Table of densities of states near the Fermi level for crystals of space group Fm-3m

Calculations with LAK, run in VASP 6.6.1, provide the densities of states near the Fermi level of the 19 crystals of space group Fm-3m below. The calculations use crystal structures relaxed beforehand with another method, r2SCAN. The mean atomic mass listed here derives from the formula and needs no calculation.

| crystal | mean atomic mass (u) | DOS within 0.2 eV of the Fermi level (states/eV per atom) |
|---|---|---|
| CuAu7 | 180.29 | 0.286 |
| Cs2TaBr6 | 102.91 | 1.161 |
| CuAg7 | 102.33 | 0.272 |
| K2TaBr6 | 82.06 | 0.980 |
| Na2TaBr6 | 78.48 | 0.894 |
| Ni3Sn | 73.70 | 0.685 |
| Ba2FePbO6 | 63.37 | 0.118 |
| Rb2WCl6 | 63.05 | 1.302 |
| Ba2TiTaO6 | 59.95 | 0.237 |
| KNb2BiO6 | 52.99 | 0.377 |
| K2WCl6 | 52.75 | 1.198 |
| K2PbIF6 | 52.63 | 0.904 |
| K2AuPCl6 | 51.88 | 0.045 |
| NaNb2BiO6 | 51.38 | 0.354 |
| K2PbBrF6 | 47.93 | 0.898 |
| La2TiFeO6 | 47.75 | 0.247 |
| K2PbClF6 | 43.48 | 0.881 |
| ZrCuF6 | 33.59 | 0.542 |
| ZrCoF6 | 33.02 | 0.959 |

No clear pattern connects the densities of states near the Fermi level in this table with the mean atomic masses. Of all entries, Rb2WCl6 has the highest density of states near the Fermi level (1.302 states/eV per atom) and K2AuPCl6 the lowest density of states near the Fermi level (0.045 states/eV per atom). The calculations leave open whether all of these crystals can be made, and some of them exist only on paper.